# Crystals of space group I4/mcm that contain iron: density and lattice parameter a

The table covers 6 crystals of space group I4/mcm that contain iron. Its columns give the density and lattice parameter a, as calculated with PBEsol in GPAW 26.7.0. Unlike the other values, the mean atomic mass follows directly from the formula.

```
crystal    mean atomic mass (u)  density (g/cm³)  a (Å)
FeSn2                        98            8.958  5.251
Zr2Fe                        79            7.344  6.180
Fe5B2P                       41            7.425  5.390
MnFe4SiB2                    41            7.134  5.491
Fe2B                         41            7.761  5.008
CrFe4SiB2                    41            7.066  5.517
```

The lattice parameter a ranges from 5.008 Å for Fe2B to 6.180 Å for Zr2Fe. The lattice parameter a and the density tend to move in opposite directions. A larger lattice parameter a usually goes with a lower density. The tendency does not hold for FeSn2 and Fe2B. The lattice parameter a of FeSn2 is larger: 5.251 Å against 5.008 Å. But its density is higher: 8.958 g/cm³ against 7.761 g/cm³.